Results for crystals of space group P3m1 that contain carbon: shear modulus, basal-plane product of resistivity and mean free path and minimum optical phonon frequency

We start with 14 crystals of space group P3m1 that contain carbon. Their shear modulus, basal-plane product of resistivity and mean free path and minimum optical phonon frequency were calculated with PBEsol in the unnamed code, and the table shows the results.

```
crystal   shear modulus (GPa)  basal-plane product of resistivity and mean free path (×10⁻¹⁶ Ω m²)  min. optical phonon at Γ (cm⁻¹)
TiWC                    125.0                                                                 49.3                              186
NbAlCO                   61.7                                                                 33.6                              122
NbAlC2                   70.7                                                                 30.5                              224
ZrHfCN                  154.7                                                                 21.5                              162
AlWC2                    64.3                                                                 16.8                              176
TaAlCN                   79.9                                                                 15.6                              148
TaNb2WC2                133.7                                                                 14.7                               77
HfNbWC3                 207.0                                                                 13.1                              102
Zr2VCN2                 167.4                                                                 11.5                              141
Hf2VCN2                 178.7                                                                  9.7                              102
TaMoCS                  169.9                                                                  9.2                              165
AlWMoC                  119.8                                                                  8.9                              161
Ti2VCN2                 208.1                                                                  8.8                              179
ZrNb2CN2                169.9                                                                  6.9                              132
```

TiWC stands out with the largest basal-plane product of resistivity and mean free path in the table (49.3 ×10⁻¹⁶ Ω m²), while the smallest basal-plane product of resistivity and mean free path belongs to ZrNb2CN2 (6.9 ×10⁻¹⁶ Ω m²). The basal-plane product of resistivity and mean free path runs against the shear modulus here. In most pairs of crystals, the one with the higher shear modulus has the smaller basal-plane product of resistivity and mean free path. One exception is worth pointing out: TiWC has a higher shear modulus than AlWC2 (125.0 GPa against 64.3 GPa), but its basal-plane product of resistivity and mean free path is larger, 49.3 ×10⁻¹⁶ Ω m² compared with 16.8 ×10⁻¹⁶ Ω m². The series Ti2VCN2 8.8 ×10⁻¹⁶ Ω m², Zr2VCN2 11.5 ×10⁻¹⁶ Ω m², Hf2VCN2 9.7 ×10⁻¹⁶ Ω m² shows no steady group trend: as the element that changes moves down its group, the basal-plane product of resistivity and mean free path goes up at some steps and down at others.